# Computed minimum direct gap, electron affinity and surface energy for films with (11-20) faces

We calculated the minimum direct gap, electron affinity and surface energy of 14 films with (11-20) faces with r2SCAN+D3(BJ)-ATM as implemented in the unnamed code, and the table that follows reports the values obtained.

```
crystal            crystal structure    film  minimum direct gap (eV)  electron affinity (eV)  surface energy (J/m²)
CsCd4P3(11-20)                  R-3m   4.3 Å                    1.384                   1.952                   0.50
KSrCO3F(11-20)                 P-6m2  13.1 Å                    4.297                   1.460                   0.58
KCaCO3F(11-20)                 P-6m2  10.3 Å                    4.727                   1.293                   0.61
In4AsP3(11-20)                  P3m1   4.2 Å                    2.236                   3.504                   0.62
Al3InBAs5(11-20)                 R3m   5.9 Å                    0.302                   4.548                   0.71
Ga2SbP(11-20)                    R3m   6.2 Å                    0.501                   4.801                   0.73
Ga2BSbAs2(11-20)                P3m1   5.8 Å                    0.424                   4.903                   0.91
AlGaInP3(11-20)                 P3m1   9.9 Å                    1.622                   4.245                   0.94
Li2TaNbO6(11-20)                 R-3   5.2 Å                    3.853                   3.348                   1.16
Ca2NCl(11-20)                   R-3m   5.4 Å                    1.023                   1.849                   1.27
LiTaO3(11-20)                    R3c   5.2 Å                    4.452                   2.153                   1.35
AlGaCu2O4(11-20)               P-3m1   5.9 Å                    1.323                   3.469                   1.40
Zr2AuIrSn2(11-20)                R3m   4.5 Å                    0.272                   3.910                   1.80
MgZnO2(11-20)                   R-3m   6.0 Å                    1.388                   3.647                   2.20
```

On the whole, the electron affinity is smaller where the minimum direct gap is larger, even if not every pair of crystals follows this pattern. An exception to the trend appears when In4AsP3(11-20) is compared with Ca2NCl(11-20). The minimum direct gap of In4AsP3(11-20), 2.236 eV, is larger than that of Ca2NCl(11-20), 1.023 eV, and still its electron affinity is larger, 3.504 eV against 1.849 eV. In the results for Ga2SbP(11-20) and Zr2AuIrSn2(11-20), the expected ordering is broken once more, as the electron affinity of Ga2SbP(11-20), 4.801 eV, is larger than the 3.910 eV of Zr2AuIrSn2(11-20), even though Ga2SbP(11-20) has the larger minimum direct gap, with 0.501 eV compared with 0.272 eV.